## Volume per atom, Debye temperature and Young's modulus across crystals that contain zinc

The table below lists 14 crystals that contain zinc with their volume per atom, Debye temperature and Young's modulus, all calculated with PBEsol in GPAW.

| crystal | structure | volume per atom (Å³) | elastic Debye temperature (K) | Young's modulus (GPa) |
|---|---|---|---|---|
| ZnSnSb2 | I-42d | 30.8 | 217.0 | 62 |
| Zn3CdTe4 | P-43m | 29.2 | 205.8 | 55 |
| ZnPb2Te2S | P-3m1 | 26.9 | 170.3 | 50 |
| ZnHgSe2 | P6_3mc | 25.5 | 188.4 | 51 |
| Zn2TeSe | R3m | 25.0 | 245.8 | 68 |
| MgZn2Se3 | Imm2 | 23.6 | 257.2 | 60 |
| ZnCdHgS3 | P3m1 | 23.0 | 220.8 | 54 |
| CdZnS2 | R3m | 21.8 | 272.5 | 64 |
| Zn2SeS | P3m1 | 20.8 | 305.9 | 82 |
| LuZnAgP2 | P3m1 | 18.1 | 309.6 | 117 |
| ZnS | rock salt | 15.8 | 419.0 | 132 |
| ZnGeO2 | Pm | 14.1 | 254.0 | 43 |
| MgZnCd2O4 | P3m1 | 13.9 | 311.1 | 77 |
| Ca3ZnO4 | Pm-3m | 12.7 | 624.9 | 197 |

Of all entries, ZnSnSb2 has the largest volume per atom (30.8 Å³), while the volume per atom of Ca3ZnO4 is smallest (12.7 Å³). There is a tendency for the Debye temperature to be lower where the volume per atom is larger. Compare Zn2SeS with ZnGeO2: at 20.8 Å³ against 14.1 Å³, the volume per atom of Zn2SeS is larger, while its Debye temperature of 305.9 K is higher than the 254.0 K of ZnGeO2. The comparison of ZnSnSb2 with ZnPb2Te2S likewise goes against the trend. The volume per atom of ZnSnSb2 is larger (30.8 Å³ vs. 26.9 Å³), yet the Debye temperature of ZnSnSb2 is higher (217.0 K vs. 170.3 K). The mean volume per atom is 13.6 Å³ among the 3 crystals that contain oxygen and 23.7 Å³ among the others.